# A comparison of germanium-doped crystals by change in volume per atom and distance to the site's neighbours

The table below lists the change in volume per atom and distance to the site's neighbours of 16 germanium-doped crystals, all of which I calculated with r2SCAN in VASP 6.6.1.

| crystal | crystal structure | defect | change in volume (%) | mean distance to neighbours (Å) |
|---|---|---|---|---|
| SnTe | rock salt | Ge-doped, cell of 32 atoms | -2.635 | 2.92 |
| Hf2GaSb3 | P-4m2 | Ge-doped, cell of 24 atoms | 0.085 | 2.87 |
| SnSb2Te2Se2 | R-3m | Ge-doped, cell of 28 atoms | -1.060 | 2.86 |
| InPt7 | Fm-3m | Ge-doped, cell of 32 atoms | -0.731 | 2.78 |
| Os2Si3 | Pbcn | Ge-doped, cell of 40 atoms | 0.401 | 2.66 |
| In3SbAs2 | P3m1 | Ge-doped, cell of 24 atoms | -1.912 | 2.62 |
| AlIn2SbP2 | Imm2 | Ge-doped, cell of 30 atoms | -1.429 | 2.55 |
| AlGa3SbAs3 | Pm | Ge-doped, cell of 32 atoms | 1.029 | 2.55 |
| B2SbAs | R3m | Ge-doped, cell of 32 atoms | 3.385 | 2.44 |
| Li2Si | R-3m | Ge-doped, cell of 24 atoms | 0.379 | 2.32 |
| LiTaO3 | R3c | Ge-doped, cell of 40 atoms | 3.429 | 2.28 |
| SiS2 | P2_1/c | Ge-doped, cell of 36 atoms | 0.696 | 2.23 |
| Si5SnC6 | Cm | Ge-doped, cell of 24 atoms | 1.233 | 1.97 |
| GaAlN2 | P3m1 | Ge-doped, cell of 32 atoms | 1.701 | 1.97 |
| HfPN3 | Amm2 | Ge-doped, cell of 30 atoms | 2.303 | 1.87 |
| Zn2SiO4 | I-42d | Ge-doped, cell of 28 atoms | 1.653 | 1.76 |

Of all the crystals in the table, Ge-doped LiTaO3 has the largest change in volume per atom (3.429 %) and Ge-doped SnTe the smallest (-2.635 %). As far as I can see, the distance to the site's neighbours tends to be smaller where the change in volume per atom is larger, with some exceptions. I noticed at least one case that does not fit. With 0.085 %, the change in volume per atom of Ge-doped Hf2GaSb3 is larger than the -1.912 % of Ge-doped In3SbAs2, but the distance to the site's neighbours of Ge-doped Hf2GaSb3 is larger, at 2.87 Å against 2.62 Å. Likewise, Ge-doped B2SbAs has a larger change in volume per atom than Ge-doped Si5SnC6 (3.385 % and 1.233 %), while the distance to the site's neighbours I calculated for Ge-doped B2SbAs, 2.44 Å, is larger than the 1.97 Å I got for Ge-doped Si5SnC6. Averaged over the 3 crystals that contain indium, the change in volume per atom is -1.357 %. For the remaining crystals the average is 0.969 %.